## Calculated density, minimum optical phonon frequency, band gap and maximum zone-centre phonon frequency without LO shift, crystals that contain cadmium

This entry records the density, minimum optical phonon frequency, band gap and maximum zone-centre phonon frequency without LO shift of 7 crystals that contain cadmium. The values came from PBEsol calculations run in ABINIT.

| crystal | structure | density (g/cm³) | min. optical phonon at Γ (cm⁻¹) | band gap (eV) | max. phonon at Γ, no LO shift (cm⁻¹) |
|---|---|---|---|---|---|
| In2Cd | antifluorite | 7.164 | 89.13 | 0.0 | 119.8 |
| Zn2CdSe2S | I-4m2 | 5.210 | 46.91 | 1.0 | 290.6 |
| CdS | wurtzite | 4.848 | 37.47 | 1.1 | 296.3 |
| Zn3CdSe2S2 | P3m1 | 4.980 | 36.64 | 1.2 | 327.4 |
| ZnCdTe2 | P3m1 | 5.790 | 34.28 | 0.7 | 174.1 |
| CdHgTeSe | P3m1 | 6.841 | 21.72 | 0.0 | 173.9 |
| CdMoSiO6 | P312 | 5.503 | -41.23 | 1.8 | 785.5 |

The density ranged from 4.848 g/cm³ for CdS up to 7.164 g/cm³ for In2Cd. A higher maximum zone-centre phonon frequency without LO shift tended to go with a lower density in this table. CdMoSiO6 and CdS were one exception. Although CdMoSiO6 had the higher maximum zone-centre phonon frequency without LO shift (785.5 cm⁻¹, against 296.3 cm⁻¹ for CdS), its density of 5.503 g/cm³ was higher than the 4.848 g/cm³ of CdS. Mean density: 5.013 g/cm³ for the 3 crystals that contain sulfur, 6.325 g/cm³ for the others.

In the phonon table, a minus sign marked an imaginary frequency. A structure with such a frequency was not stable in this form.